Here are 10 films that contain zinc. The band gap and surface energy in each row come from PBE calculations run in GPAW.

| crystal | crystal structure | film | band gap (eV) | surface energy (J/m²) |
|---|---|---|---|---|
| ZnCu4(110) | I4/m | 8.2 Å | 0.0 | 1.5 |
| ZnHg2Te2Se(100) | I-4m2 | 4.5 Å | 1.2 | 0.1 |
| CaZn2Si2(100) | Imm2 | 4.1 Å | 0.0 | 0.8 |
| Zn2CdSe3(010) | Imm2 | 6.2 Å | 1.7 | 0.3 |
| ZnPt3(111) | Cu3Au type | 9.1 Å | 0.0 | 1.4 |
| ZnHgS2(11-20) | R3m | 8.1 Å | 1.4 | 0.2 |
| CaZnCd(010) | Ima2 | 12.0 Å | 0.0 | 0.8 |
| Zn2CdO3(11-20) | P3m1 | 10.1 Å | 0.8 | 0.6 |
| ScZnAlPd(110) | F-43m | 4.5 Å | 0.0 | 1.2 |
| Zr2Zn(101) | I4/mmm | 12.6 Å | 0.0 | 1.7 |

Crystals with a higher surface energy mostly have a smaller band gap. ZnHg2Te2Se(100) and Zn2CdSe3(010) are one counterexample. The surface energy of Zn2CdSe3(010) (0.3 J/m²) is higher than that of ZnHg2Te2Se(100) (0.1 J/m²), but the band gap of Zn2CdSe3(010) (1.7 eV) is larger than that of ZnHg2Te2Se(100) (1.2 eV). The surface energy ranges from 0.1 J/m² for ZnHg2Te2Se(100) up to 1.7 J/m² for Zr2Zn(101).